The table below lists the band gap and mean nearest-neighbour distance of 8 films that contain chlorine. All values were calculated with LDA in SIESTA.

| crystal | crystal structure | film | band gap (eV) | mean nearest-neighbour distance (Å) |
|---|---|---|---|---|
| KClO3(010) | – | 11 Å, O at the surface | 4.721 | 1.74 |
| K2SCl2O5(010) | – | 11 Å, S at the surface | 3.321 | 1.79 |
| Zr3Si3N6Cl2F4(010) | – | 7 Å, Cl at the surface | 2.724 | 1.80 |
| GeSnCl(10-10) | – | 8 Å, H-capped, Cl at the surface | 0.000 | 2.37 |
| Na3Li2Cl5(001) | – | 14 Å, Li at the surface | 4.997 | 2.57 |
| Sr2Ca3Cl10(001) | – | 10 Å, Sr at the surface | 4.983 | 2.69 |
| NaCl(001) | rock salt | 8.4 Å | 5.295 | 2.72 |
| Ba2PCl(11-20) | R-3m | 4.6 Å | 1.870 | 2.94 |

The mean nearest-neighbour distance and the band gap show no clear connection in these results.